# Table of maximum shift of a host atom and defect formation energy for chlorine vacancies

We calculate the maximum shift of a host atom and defect formation energy of 6 chlorine vacancies with SevenNet-0+D3(BJ), using SevenNet 0.13.0, and collect the results in the table below.

```
crystal	crystal structure	defect	max. shift of a host atom (Å)	defect formation energy (eV)
MgCl2	CdI2 type	Cl vacancy, +1% biaxial strain in the (0001) plane, cell of 71 atoms	0.290	-0.217
Sr2NCl	R-3m	Cl vacancy, +1% biaxial strain in the (0001) plane, cell of 27 atoms	0.030	4.720
CaCl2O4	–	Cl vacancy, sheet, cell of 27 atoms	0.676	1.058
KClO3	R3m	Cl vacancy, cell of 44 atoms	1.229	1.696
Cs2SnCl6	Fm-3m	Cl vacancy, cell of 35 atoms	0.252	1.725
LiCl	Immm	Cl vacancy, +1.5% biaxial strain in the (110) plane, cell of 53 atoms	0.241	2.696
```

Of all entries, the Cl vacancy in KClO3 shows the largest maximum shift of a host atom (1.229 Å) and the Cl vacancy in Sr2NCl the smallest (0.030 Å). The defect formation energy and the maximum shift of a host atom mostly move in opposite directions: where the defect formation energy is higher, the maximum shift of a host atom is usually smaller. Compare the Cl vacancy in KClO3 and the Cl vacancy in MgCl2: the defect formation energy is 1.696 eV for the Cl vacancy in KClO3 and -0.217 eV for the Cl vacancy in MgCl2, while the maximum shift of a host atom is 1.229 Å and 0.290 Å. So the Cl vacancy in KClO3 has the higher defect formation energy but a larger maximum shift of a host atom. The defect energies assume neutral defects and atoms exchanged with the pure elements.